All Drude plasma energy and product of resistivity and mean free path values for the 6 elemental crystals below were calculated in VASP 6.6.1 at the SCAN level. Each structure entered these calculations after a prior relaxation with PBEsol.

| crystal | structure | Drude plasma energy (eV) | resistivity × mean free path (×10⁻¹⁶ Ω m²) |
|---|---|---|---|
| Ir | fcc | 10.917 | 3.759 |
| Ta | bcc | 9.320 | 4.075 |
| Rh | fcc | 10.344 | 3.272 |
| Mo | bcc | 8.903 | 6.100 |
| Au | fcc | 9.053 | 8.453 |
| Pt | fcc | 9.136 | 3.518 |

At one end of the range stands Ir, whose Drude plasma energy of 10.917 eV is the highest in the table, and at the other end Mo, with 8.903 eV. There is a general tendency for the product of resistivity and mean free path to be smaller in crystals whose Drude plasma energy is higher. Ir and Rh go against this: Ir has the higher Drude plasma energy of the two (10.917 eV against 10.344 eV), yet its product of resistivity and mean free path is larger (3.759 ×10⁻¹⁶ Ω m² against 3.272 ×10⁻¹⁶ Ω m²).